## Substitution energy and distance to the site's neighbours of point defects in crystals that contain sulfur from calculation

The table below lists the substitution energy and distance to the site's neighbours of 8 point defects in crystals that contain sulfur, all of which were calculated with MACE-MPA-0 in MACE.

| crystal | crystal structure | defect | substitution energy (eV) | mean distance to neighbours (Å) |
|---|---|---|---|---|
| Sc2CdS4 | I-4 | Pb-doped, cell of 35 atoms | 3.7 | 2.76 |
| Hf3Se5S | – | Te-doped, sheet, cell of 36 atoms | 1.1 | 2.90 |
| ZrSO | P4/nmm | Se-doped, cell of 24 atoms | 0.6 | 2.95 |
| InS | – | Sn-doped, sheet, cell of 36 atoms | 0.4 | 2.60 |
| SbS2 | – | Se-doped, sheet, cell of 30 atoms | 0.0 | 2.59 |
| Zn3Hg3Te2Se3S | P31m | Al-doped, cell of 36 atoms | -0.1 | 2.54 |
| Zn3Cd3Se2S4 | P3m1 | Al-doped, cell of 36 atoms | -0.5 | 2.39 |
| ZnGa2S4 | – | Al-doped, sheet, cell of 28 atoms | -1.7 | 2.44 |

Of all the crystals listed, Se-doped ZrSO shows the largest distance to the site's neighbours (2.95 Å) and Al-doped Zn3Cd3Se2S4 the smallest (2.39 Å). Crystals with a larger distance to the site's neighbours tend to have a higher substitution energy as well, although the trend is not strict.

An exception to the trend appears when Se-doped ZrSO is compared with Pb-doped Sc2CdS4. The distance to the site's neighbours of Se-doped ZrSO, 2.95 Å, is larger than that of Pb-doped Sc2CdS4, 2.76 Å, and still its substitution energy is lower, 0.6 eV against 3.7 eV. If only the 3 crystals that contain zinc are considered, the average distance to the site's neighbours is 2.46 Å, whereas the other crystals give an average of 2.76 Å. The defect energies are for neutral defects, with atoms exchanged against the pure elements.